Listed below are 6 point defects in crystals that contain nitrogen together with their change in volume per atom and distance to the site's neighbours. These values were obtained from calculations with optB88-vdW performed in SIESTA 5.4.2.

| crystal | crystal structure | defect | change in volume (%) | mean distance to neighbours (Å) |
|---|---|---|---|---|
| Zr2HfTi2N5 | I4/mmm | 20% Cl | 16.834 | 2.90 |
| LiH2N | I-4 | Cd-doped, cell of 32 atoms | 13.775 | 2.36 |
| Zr4HfTiN6 | Cm | 16.7% Se | 12.258 | 2.59 |
| AlGa3P2N2 | P3m1 | 25% S | 9.110 | 2.44 |
| TaNb2CN2 | Imm2 | 10% Hf, +1.5% biaxial strain in the (001) plane | 0.113 | 2.25 |
| HgCN2 | P2_1/c | 25% Zn | -7.600 | 2.10 |

A tendency was apparent for the distance to the site's neighbours to be larger in crystals whose change in volume per atom was larger. A comparison of Cd-doped LiH2N and Zr4HfTiN6 with 16.7% Se gave a contrary result: Cd-doped LiH2N had a larger change in volume per atom (13.775 %, against 12.258 % for Zr4HfTiN6 with 16.7% Se), but its distance to the site's neighbours was smaller (2.36 Å, against 2.59 Å).